Work function, mean nearest-neighbour distance and surface energy of films with (100) faces

Listed here are 12 films with (100) faces with their work function, mean nearest-neighbour distance and surface energy. The values come from calculations with PBE, run in VASP.

| crystal | crystal structure | film | work function (eV) | mean nearest-neighbour distance (Å) | surface energy (J/m²) |
|---|---|---|---|---|---|
| Y2Sc3N5(100) | C2/m | 4.8 Å | 3.734 | 2.0718 | 2.885 |
| TiPtSi2(100) | Pmn2_1 | 7.1 Å | 3.805 | 2.4273 | 1.281 |
| CaZn2Si2(100) | Imm2 | 6.1 Å | 3.829 | 2.6106 | 0.822 |
| SrCu2Sb2(100) | P4/nmm | 11.5 Å | 3.903 | 2.7625 | 0.553 |
| TaWMo(100) | Fmm2 | 8.0 Å | 4.063 | 2.6287 | 3.455 |
| Ga2In3(100) | I4/mmm | 5.1 Å | 4.120 | 3.0172 | 0.460 |
| TiNiSi2(100) | Pmn2_1 | 3.8 Å | 4.516 | 2.3800 | 1.441 |
| GaIn2As2N(100) | I-4m2 | 6.0 Å | 4.537 | 2.3476 | 0.594 |
| TaMnSi4(100) | C2/m | 11.7 Å | 4.603 | 2.4813 | 1.491 |
| NiIrSiGe(100) | Pmn2_1 | 7.1 Å | 4.724 | 2.3379 | 1.744 |
| IrMo(100) | Pmma | 6.7 Å | 4.900 | 2.6607 | 2.597 |
| AuPd(100) | P4/nmm | 5.7 Å | 5.190 | 2.7451 | 1.159 |

Between Y2Sc3N5(100), at 3.734 eV, and AuPd(100), at 5.190 eV, lie all other work functions of the table. The work function gives little guide to the mean nearest-neighbour distance here.